For 10 crystals that contain aluminium, the following table gives the maximum zone-centre phonon frequency without LO shift, mean nearest-neighbour distance and Fermi velocity as calculated with LDA in CP2K 2026.2.

```
crystal     structure  max. phonon at Γ, no LO shift (cm⁻¹)  mean nearest-neighbour distance (Å)  mean Fermi velocity (×10⁵ m/s)
AlCuO2           P4mm                                844.92                               1.9064                             1.8
Ca2AlSb          Amm2                                258.95                               2.9475                             3.3
Ca3Al           Fm-3m                                200.63                               3.3718                             3.8
AlP          P6_3/mmc                                468.63                               2.3268                             4.5
TiAl3          I4/mmm                                358.16                               2.6636                             4.8
AlNiCu           P3m1                                361.84                               2.4275                             5.1
AlGaCu           Pmmm                                339.36                               2.4682                            10.6
Al2Cu    antifluorite                                287.80                               2.4575                            11.7
AlSbPN            R3m                                604.89                               2.1159                            12.9
Al3In          I4/mmm                                250.24                               2.9417                            14.3
```

Sorting by Fermi velocity leaves the maximum zone-centre phonon frequency without LO shift scattered without a clear pattern. Looking down the Fermi velocity column, the largest value belongs to Al3In (14.3 ×10⁵ m/s) and the smallest to AlCuO2 (1.8 ×10⁵ m/s).